We calculate the band gaps of 10 crystals of space group P2_1. We use revPBE and run the calculations in GPAW. The table below shows the results. Before these calculations we relax all structures with PBE. Mean atomic mass is a property of the formula. It is not an output of the calculations.

```
crystal,band gap (eV),mean atomic mass (u)
HfSiO4,4.900,45.10
SiGeO4,4.494,27.45
SiGeS4,1.839,38.16
YNbO4,2.888,40.97
Co2SiGe,0.000,54.65
CoIrSiGe,0.000,87.97
SnSiO4,2.891,35.13
Co2SbAsS2,0.526,63.11
LuNbO4,2.819,55.31
PdPtSiGe,0.000,100.55
```

Group the crystals. Those that contain oxygen (5 of them) average 3.598 eV in band gap. The remaining ones average 0.473 eV. As a rule, a larger band gap comes with a lower mean atomic mass. The rule is a tendency, not a law. SiGeS4 has a band gap of 1.839 eV and a mean atomic mass of 38.16 u. HfSiO4 has a larger band gap, 4.900 eV. Its mean atomic mass, 45.10 u, is nonetheless higher. This pair goes against the trend.

Keep in mind that calculations of this kind cannot tell us whether every crystal here can be made. Some are only known on paper.